### Films with (11-20) faces that contain oxygen: minimum direct gap, ionisation energy and electron affinity

Below you'll find the minimum direct gap, ionisation energy and electron affinity of 13 films with (11-20) faces that contain oxygen. Everything was calculated in GPAW 26.7.0 at the HSE06@PBE level. The geometries come from an earlier relaxation with PBEsol.

```
crystal,crystal structure,film,minimum direct gap (eV),ionisation energy (eV),electron affinity (eV)
SrBiSbO6(11-20),P312,8.2 Å,2.6,8.240,5.645
GaInO3(11-20),R3c,10.5 Å,3.0,8.309,5.322
Li2NbBiO6(11-20),R-3,5.2 Å,2.7,7.978,5.318
AlInO3(11-20),R3m,6.5 Å,3.3,7.815,4.520
InAgGe2O6(11-20),R-3,5.2 Å,2.7,6.969,4.477
Mg2Zn5Cd3O10(11-20),–,"8 Å, Mg at the surface",2.7,6.994,4.331
MgZnO2(11-20),R-3m,4.5 Å,2.0,5.670,3.726
AlAgO2(11-20),P6_3/mmc,5.8 Å,2.9,6.327,3.458
Li2TaNbO6(11-20),R-3,5.2 Å,5.3,8.099,2.754
MgO2(11-20),R-3m,7.9 Å,4.2,5.912,1.670
BeO(11-20),wurtzite,5.4 Å,7.5,8.681,1.174
LaLuO3(11-20),P3m1,7.5 Å,4.7,5.499,1.125
NaLaO2(11-20),R-3m,7.3 Å,3.8,4.803,1.086
```

The largest minimum direct gap in the table belongs to BeO(11-20), at 7.5 eV, and the smallest to MgZnO2(11-20), at 2.0 eV. Crystals with a larger electron affinity mostly have a smaller minimum direct gap. It doesn't hold for GaInO3(11-20) compared with MgZnO2(11-20). Its electron affinity is larger (5.322 eV against 3.726 eV), yet its minimum direct gap, at 3.0 eV, is larger than that of MgZnO2(11-20), at 2.0 eV.